Listed are 11 point defects in crystals that contain tellurium and their change in volume per atom and distance to the site's neighbours. The calculations used MACE-MPA-0 and were carried out in MACE.

| crystal | crystal structure | defect | change in volume (%) | mean distance to neighbours (Å) |
|---|---|---|---|---|
| ThSbTe | P4/nmm | Ba-doped, cell of 24 atoms | 2.12 | 3.44 |
| CdHg2Te3 | P3m1 | Br-doped, cell of 24 atoms | 1.85 | 3.17 |
| Mg2Zn3Te5 | R3m | Ag-doped, cell of 30 atoms | 1.80 | 2.82 |
| ZnGa2Te4 | I-4 | In-doped, cell of 35 atoms | 1.17 | 2.82 |
| PdPtTe2Se2 | Pm | I-doped, cell of 24 atoms | 0.60 | 2.76 |
| SnTe | Immm | Pb-doped, −2% biaxial strain in the (110) plane, cell of 32 atoms | 0.35 | 3.19 |
| Mg2Zn2HgTe5 | R3m | Li-doped, cell of 30 atoms | 0.03 | 2.74 |
| CdTe | wurtzite | 5.56% Mn, +1.6% biaxial strain in the (0001) plane | −0.29 | 2.75 |
| HgTe | P3_121 | Sb-doped, cell of 24 atoms | −0.87 | 3.00 |
| Mg7CdTe2S6 | P3m1 | 14.3% Au | −0.91 | 2.66 |
| Al2CdTe4 | I4_1/amd | Ga-doped, cell of 28 atoms | −1.31 | 2.72 |

The distance to the site's neighbours ranges from 2.66 Å for Mg7CdTe2S6 with 14.3% Au to 3.44 Å for Ba-doped ThSbTe. Crystals with a larger change in volume per atom tend to have a larger distance to the site's neighbours as well.

Ag-doped Mg2Zn3Te5 and Pb-doped SnTe go against this. Although Ag-doped Mg2Zn3Te5 has the larger change in volume per atom of the two (1.80 % and 0.35 %), its distance to the site's neighbours of 2.82 Å is smaller than the 3.19 Å of Pb-doped SnTe. Of the crystals listed, 3 contain magnesium. Their mean distance to the site's neighbours is 2.74 Å, while the remaining crystals average 2.98 Å.